We ran PBE calculations in Quantum ESPRESSO for 11 crystals of space group Pm-3n, and the table shows the resulting volumes per atom. The mean atomic mass is not a calculated result. It follows directly from the formula.

```
crystal  volume per atom (Å³)  mean atomic mass (u)
Fe3Si                  11.511                  48.9
V3Co                   12.520                  52.9
Nb3Sn                  18.796                  99.4
PtMo3                  15.713                 120.7
Nb3In                  18.834                  98.4
ReW3                   15.984                 184.4
Nb3Sb                  18.531                 100.1
Cr3Si                  11.478                  46.0
OsMo3                  15.499                 119.5
SrPt3O4                12.993                  92.1
V3Rh                   13.600                  63.9
```

The largest volume per atom in this set belongs to Nb3In (18.834 Å³). The smallest belongs to Cr3Si (11.478 Å³). Crystals with a higher mean atomic mass tend to have a larger volume per atom as well, though not in every case. One exception is PtMo3. Its mean atomic mass is higher than that of Nb3In (120.7 u against 98.4 u), yet its volume per atom is smaller (15.713 Å³ against 18.834 Å³).